Computed maximum gap near the Fermi level and maximum shift of a host atom of selected point defects in crystals that contain barium

For 15 point defects in crystals that contain barium, the maximum gap near the Fermi level and maximum shift of a host atom were calculated in the unnamed code with PBEsol. The results are tabulated here.

| crystal | crystal structure | defect | max. gap near the Fermi level (eV) | max. shift of a host atom (Å) |
|---|---|---|---|---|
| BaSrCd4P4 | C2/m | Ba interstitial, cell of 31 atoms | 0.8 | 3.56 |
| Ba2ZrSnO6 | P4/mmm | Sn interstitial, cell of 31 atoms | 2.0 | 0.79 |
| Ba2ZrTiO6 | Pmm2 | O interstitial, cell of 41 atoms | 2.4 | 0.68 |
| Ba4Ti2PtO10 | Cmce | H interstitial, cell of 35 atoms | 0.6 | 0.48 |
| Ba3Sr2Ta2Nb2O15 | P3m1 | Nb interstitial, cell of 25 atoms | 1.4 | 0.41 |
| Ba2MgP2 | Ibam | Li interstitial, cell of 31 atoms | 0.8 | 0.34 |
| Ba2LaTaO6 | Pmm2 | O vacancy (site 1 of 5), cell of 29 atoms | 1.3 | 0.32 |
| BaSrTi2O6 | R3m | O vacancy (5-fold site), cell of 29 atoms | 2.0 | 0.25 |
| BaHgO2 | R-3m | O vacancy, cell of 27 atoms | 2.0 | 0.23 |
| Ba3ZrSn2O9 | P-3m1 | Sn vacancy, cell of 44 atoms | 3.4 | 0.22 |
| Ba2HfTiO6 | Pmm2 | Hf-on-Ti antisite, cell of 40 atoms | 2.5 | 0.14 |
| Ba2TiSnO6 | Amm2 | Sn-on-Ti antisite, cell of 40 atoms | 2.4 | 0.13 |
| Ba2LaNbO6 | I4/m | Ba-on-La antisite, cell of 40 atoms | 3.2 | 0.13 |
| Ba3MgTaNbO9 | P3m1 | Ba vacancy (site 1 of 3), cell of 29 atoms | 2.9 | 0.09 |
| Ba2ZrHfO6 | P4/mmm | O vacancy (next to 2 Hf), cell of 29 atoms | 2.7 | 0.07 |

A larger maximum gap near the Fermi level mostly goes with a smaller maximum shift of a host atom in this table. One case against the trend: for the Sn interstitial in Ba2ZrSnO6 the maximum gap near the Fermi level is 2.0 eV and the maximum shift of a host atom is 0.79 Å, for the Li interstitial in Ba2MgP2 the maximum gap near the Fermi level is 0.8 eV and the maximum shift of a host atom is 0.34 Å. The larger maximum gap near the Fermi level here comes with the larger maximum shift of a host atom. The same holds for the O interstitial in Ba2ZrTiO6 against the O vacancy in Ba2LaTaO6: maximum gap near the Fermi level 2.4 eV against 1.3 eV, hence larger for the O interstitial in Ba2ZrTiO6, while the maximum shift of a host atom of the O interstitial in Ba2ZrTiO6 (0.68 Å) is larger than the 0.32 Å of the O vacancy in Ba2LaTaO6. The H interstitial in Ba4Ti2PtO10 sits at the bottom in maximum gap near the Fermi level with 0.6 eV. The Sn vacancy in Ba3ZrSn2O9 sits at the top with 3.4 eV.